I used VASP 6.6.1 with PBE to calculate the density, volume per atom and formation energy of 6 crystals that contain carbon. The table collects the results. The column with the mean atomic mass is taken from the formula, not from the calculations. As is usual for PBE, the calculated volumes are slightly larger than measured, so the densities come out slightly low.

\begin{tabular}{lrrrrr}
\hline
crystal & structure & density (g/cm³) & volume per atom (Å³) & formation energy (eV/atom) & mean atomic mass (u) \\
\hline
W4Si5C3 & Cm & 10.20 & 12.374 & 0.37 & 76 \\
TaNb3Si2C6 & P3m1 & 6.26 & 13.003 & 0.00 & 49 \\
HfAl4C4 & P-3m1 & 5.22 & 11.813 & -0.34 & 37 \\
K4GeCS6 & P-62m & 2.05 & 29.312 & -0.71 & 36 \\
NbSi2C3 & Imm2 & 4.38 & 11.706 & 0.08 & 31 \\
TiSi3C4 & P3m1 & 3.35 & 11.152 & -0.18 & 23 \\
\hline
\end{tabular}

As a rule, the formation energy and the density rise together in this table, though not in every case. I note NbSi2C3 and TaNb3Si2C6 as one departure from the rule. The formation energy of NbSi2C3 (0.08 eV/atom) is higher than that of TaNb3Si2C6 (0.00 eV/atom), and still its density, 4.38 g/cm³, is lower than 6.26 g/cm³.